**Crystals that contain lithium: calculated minimum optical phonon frequency, longitudinal speed of sound and elastic constant C11**

The minimum optical phonon frequency, longitudinal speed of sound and elastic constant C11 shown here for 6 crystals that contain lithium were not measured but calculated, with rigid-ion Morse as implemented in LAMMPS 22 Jul 2025.

| crystal | structure | min. optical phonon at Γ (cm⁻¹) | longitudinal speed of sound (km/s) | C11 (GPa) |
|---|---|---|---|---|
| BaLi2O2 | I4_1/amd | -86.3 | 4.5 | 88.7 |
| Li8GeO6 | R-3 | 162.6 | 8.1 | 187.7 |
| LiAlO2 | R-3m | 298.0 | 9.8 | 425.2 |
| CaLi2SiO4 | P3_121 | 55.8 | 7.3 | 122.6 |
| LiAlSn2O6 | R3 | 164.4 | 6.8 | 315.1 |
| Li8SnO6 | P6_3cm | 57.9 | 6.6 | 125.2 |

The minimum optical phonon frequency was highest for LiAlO2, at 298.0 cm⁻¹, and lowest for BaLi2O2, at -86.3 cm⁻¹. Sorted by elastic constant C11, the crystals stood in exactly the same order as when sorted by minimum optical phonon frequency, without exception.

Imaginary phonon frequencies were recorded in the table as negative values, and they indicated that the structure could not be stable in this form.